# Crystals with the rock-salt structure: lattice parameters a

For this part of the report we calculated the lattice parameters a of 8 crystals with the rock-salt structure using revPBE in VASP, and the results are collected in the table. We did not need any calculation for the mean atomic mass, because it comes straight from the formula.

```json
[
  {"crystal": "LiCl", "mean atomic mass (u)": 21.20, "a (Å)": 5.246},
  {"crystal": "MgS", "mean atomic mass (u)": 28.18, "a (Å)": 5.261},
  {"crystal": "NaCl", "mean atomic mass (u)": 29.22, "a (Å)": 5.829},
  {"crystal": "ScS", "mean atomic mass (u)": 38.51, "a (Å)": 5.258},
  {"crystal": "NaI", "mean atomic mass (u)": 74.95, "a (Å)": 6.688},
  {"crystal": "TiTe", "mean atomic mass (u)": 87.73, "a (Å)": 5.691},
  {"crystal": "YSb", "mean atomic mass (u)": 105.33, "a (Å)": 6.247},
  {"crystal": "SnTe", "mean atomic mass (u)": 123.16, "a (Å)": 6.458}
]
```

The largest lattice parameter a we found belongs to NaI, at 6.688 Å. The smallest belongs to LiCl, at 5.246 Å. Crystals with a higher mean atomic mass mostly also have a larger lattice parameter a. YSb and NaI depart from this pattern. The mean atomic mass is higher for YSb (105.33 u) than for NaI (74.95 u), yet the lattice parameter a of YSb, at 6.247 Å, is smaller than the 6.688 Å found for NaI.